Here 14 crystals that contain oxygen are compared by their static permittivity, formation energy and mean nearest-neighbour distance, each value calculated with PBE as implemented in VASP 6.6.1.

```
crystal            static relative permittivity  formation energy (eV/atom)  mean nearest-neighbour distance (Å)
TiSi2O6 (C2)                               5.55                     -2.8660                                 1.65
NaNO3 (R-3c)                               5.65                     -0.9632                                 1.50
CsAsH2O4 (P2_1)                            6.57                     -1.3753                                 1.51
LiInO2 (Cmmm)                              7.83                     -1.6776                                 2.01
TiO2 (P6_222)                              8.50                     -3.0345                                 1.82
TaNbP2O10 (P4mm)                          11.55                     -2.5449                                 1.61
Y2O3 (P6/mmm)                             11.95                     -3.4038                                 2.30
SnSiO4 (Cmmm)                             13.96                     -1.9948                                 1.85
Mg2ZrHfO6 (R3)                            15.74                     -3.1575                                 2.05
YScO3 (P3m1)                              24.54                     -3.4665                                 2.17
HfTiO4 (P2/c)                             25.68                     -3.3059                                 1.96
Li8Se3O (Pm-3m)                           27.41                     -1.3102                                 2.33
BaO (P6_3/mmc)                            34.28                     -2.5482                                 2.63
Sr2LiReO6 (Fm-3m)                         39.33                     -2.3281                                 2.10
```

Reading down the column, Sr2LiReO6 has the highest static permittivity, 39.33, and TiSi2O6 the lowest, 5.55. As a rule, though not without exceptions, a higher static permittivity goes together with a larger mean nearest-neighbour distance in this table. Compare HfTiO4 with Y2O3. With 25.68 against 11.95, HfTiO4 has the higher static permittivity, and still its mean nearest-neighbour distance is smaller: 1.96 Å against 2.30 Å. The 3 crystals that contain lithium have a mean static permittivity of 24.86. The others average 14.91.